Calculations with MACE at the MACE-MPA-0 level yielded the mean nearest-neighbour distance, density, maximum zone-centre phonon frequency without LO shift and formation energy reported below for 6 crystals of four elements.

| crystal | structure | mean nearest-neighbour distance (Å) | density (g/cm³) | max. phonon at Γ, no LO shift (cm⁻¹) | formation energy (eV/atom) |
|---|---|---|---|---|---|
| Zn2GaAgO4 | P2/m | 2.0323 | 6.5 | 599.9 | -1.30 |
| LaTi2CuO6 | P4/mmm | 2.0971 | 5.5 | 775.7 | -2.78 |
| MgCu2SiSe4 | P-3m1 | 2.3519 | 4.3 | 326.4 | -0.25 |
| Ti3Co3Si2Sn | P-62m | 2.4042 | 6.4 | 391.9 | -0.63 |
| TiNb2Co7Mo3 | R3m | 2.4870 | 9.1 | 276.6 | -0.13 |
| GaNiPtRe | F-43m | 2.6484 | 14.8 | 164.2 | 0.13 |

Sorting the crystals by maximum zone-centre phonon frequency without LO shift gives exactly the reverse of their order by formation energy, with no exception. The maximum zone-centre phonon frequency without LO shift is highest for LaTi2CuO6 (775.7 cm⁻¹) and lowest for GaNiPtRe (164.2 cm⁻¹). These calculations do not establish that all of the crystals can be made. Some of them exist only on paper.